Band gap and mean nearest-neighbour distance of crystals of space group Pnma that contain oxygen

The band gap and mean nearest-neighbour distance of 13 crystals of space group Pnma that contain oxygen fill the table below. None of these numbers is measured. VASP computes them all with r2SCAN.

| crystal | band gap (eV) | mean nearest-neighbour distance (Å) |
|---|---|---|
| AlPO4 | 6.562 | 1.572 |
| GaPO4 | 4.615 | 1.587 |
| InPO4 | 3.739 | 1.621 |
| Li3PO4 | 6.790 | 1.682 |
| PbHBrO | 3.603 | 1.786 |
| NaScSe2O6 | 4.282 | 1.818 |
| BaO2 | 4.021 | 1.820 |
| MgGeO3 | 3.878 | 1.920 |
| ScGaO3 | 5.105 | 1.987 |
| La2TiO5 | 3.840 | 2.074 |
| LaMnO3 | 0.000 | 2.077 |
| SrZnO2 | 2.747 | 2.116 |
| SrHgO2 | 0.771 | 2.298 |

Between LaMnO3, at 0.000 eV, and Li3PO4, at 6.790 eV, lie the band gaps of all the other crystals. Sort the crystals by mean nearest-neighbour distance, and their band gaps mostly run the other way. The trend does not hold for ScGaO3 and InPO4. The mean nearest-neighbour distance of ScGaO3 (1.987 Å) exceeds that of InPO4 (1.621 Å), while the band gap of ScGaO3 (5.105 eV) is larger than the 3.739 eV of InPO4.